## Density of states near the Fermi level and work function in a set of films with (110) faces

We list 7 films with (110) faces in the table below. Each row shows the density of states near the Fermi level and work function of one crystal. These values were computed with BEEF-vdW in VASP. All structures had already been relaxed with PBEsol. This is a different method from the one used for the values.

```
crystal,crystal structure,film,DOS within 0.2 eV of the Fermi level (states/eV per atom),work function (eV)
Fe2Co5Ni2Si(110),P4/mmm,6.9 Å,1.03,4.835
NiGe(110),Pnma,4.3 Å,0.70,4.950
MnAlCo2(110),Heusler,6.0 Å,0.84,4.851
Ta10CoPtMo8(110),–,"9 Å, Pt at the surface",0.74,4.870
Sc5NiAg4(110),–,"9 Å, Ag at the surface",1.03,3.631
Ta5CoMo4(110),–,"9 Å, Co at the surface",0.84,4.829
Ta10CoNiMo8(110),–,"9 Å, Ni at the surface",0.81,4.812
```

As a rule, a larger work function goes with a lower density of states near the Fermi level in this table. Fe2Co5Ni2Si(110) and Ta10CoNiMo8(110) form an exception. Fe2Co5Ni2Si(110) has the larger work function of the two, with 4.835 eV against 4.812 eV. Its density of states near the Fermi level, however, is higher, with 1.03 states/eV per atom against 0.81 states/eV per atom. Compare Fe2Co5Ni2Si(110) with Ta10CoPtMo8(110). Their work function is close, at 4.835 eV and 4.870 eV. Their density of states near the Fermi level is clearly different, at 1.03 states/eV per atom and 0.74 states/eV per atom.